# Table of formation energy and minimum direct gap for crystals that contain carbon

This table covers 8 crystals that contain carbon. Their formation energy and minimum direct gap were calculated with r2SCAN+D3(BJ) using the unnamed code.

| crystal | structure | formation energy (eV/atom) | minimum direct gap (eV) |
|---|---|---|---|
| SiC | C2/m | 0.200 | 1.2 |
| Na2C2SN2O | Pm | -0.734 | 4.7 |
| H5C5N3O | P-1 | -0.198 | 2.7 |
| PH2C8SF3 | P-1 | -0.349 | 1.8 |
| H5SeC9ClO | P-1 | -0.127 | 1.3 |
| C4S3F4 | P-1 | -0.527 | 2.4 |
| LiH3Se3C | Pna2_1 | -0.074 | 2.2 |
| H6C8O | P2_1 | -0.131 | 3.0 |

The minimum direct gap and the formation energy mostly move in opposite directions in this table. Compared with PH2C8SF3, H6C8O has a larger minimum direct gap, 3.0 eV against 1.8 eV. Even so, its formation energy of -0.131 eV/atom is higher than that of PH2C8SF3, -0.349 eV/atom.

Between SiC, at 1.2 eV, and Na2C2SN2O, at 4.7 eV, lie all other minimum direct gaps of the table. Among the 4 crystals that contain oxygen, the minimum direct gap averages 2.9 eV. The remaining crystals average 1.9 eV.